Using VASP 6.6.1 with PBEsol, the density of states near the Fermi level, distance to the site's neighbours and change in volume per atom were computed for 12 point defects in crystals that contain zirconium. The table below summarises the results.

| crystal | crystal structure | defect | DOS within 0.4 eV of the Fermi level (states/eV per atom) | mean distance to neighbours (Å) | change in volume (%) |
|---|---|---|---|---|---|
| Zr3HfC4 | P4/mmm | W-doped, cell of 32 atoms | 0.19 | 2.2326 | -1.643 |
| Zr3HfN4 | C2/m | 25% C | 0.28 | 2.2749 | 2.068 |
| MgZrInC | P-6m2 | O-doped, cell of 32 atoms | 0.30 | 2.3177 | -1.021 |
| Zr3Hf2CN4 | R-3m | 11.1% Ta | 0.30 | 2.2320 | -0.895 |
| Zr6CN5 | P2/m | P-doped, cell of 24 atoms | 0.31 | 2.4493 | 4.151 |
| ZrHf4TiN6 | Cm | 12.5% Nb | 0.33 | 2.2361 | -0.710 |
| Zr2HfN3 | P-3m1 | 16.7% O | 0.34 | 2.3154 | -0.061 |
| ZrHf2Ti2N5 | R-3m | 20% C | 0.34 | 2.2451 | 1.639 |
| Zr2AlC | P6_3/mmc | Cl-doped, cell of 32 atoms | 0.41 | 2.4351 | 0.959 |
| Zr4TiN5 | R-3m | 20% S | 0.42 | 2.6350 | 9.166 |
| ZrCu5 | F-43m | Sc-doped, cell of 24 atoms | 0.47 | 2.8513 | -0.117 |
| ZrWC2 | P-6m2 | 11.1% Hf | 0.58 | 2.3452 | -0.180 |

- Of the crystals in the table, Sc-doped ZrCu5 had the largest distance to the site's neighbours, at 2.8513 Å, and Zr3Hf2CN4 with 11.1% Ta the smallest, at 2.2320 Å.
- On the whole, where the distance to the site's neighbours was larger, the density of states near the Fermi level was higher too.
- This tendency did not hold for O-doped MgZrInC and ZrHf2Ti2N5 with 20% C. Although O-doped MgZrInC had the larger distance to the site's neighbours (2.3177 Å against 2.2451 Å), its density of states near the Fermi level of 0.30 states/eV per atom was lower than the 0.34 states/eV per atom of ZrHf2Ti2N5 with 20% C.
- The tendency was likewise broken by P-doped Zr6CN5 relative to Zr2HfN3 with 16.7% O. With 2.4493 Å, the distance to the site's neighbours of P-doped Zr6CN5 was larger than the 2.3154 Å of Zr2HfN3 with 16.7% O, whereas the density of states near the Fermi level of P-doped Zr6CN5 was lower, at 0.31 states/eV per atom compared with 0.34 states/eV per atom.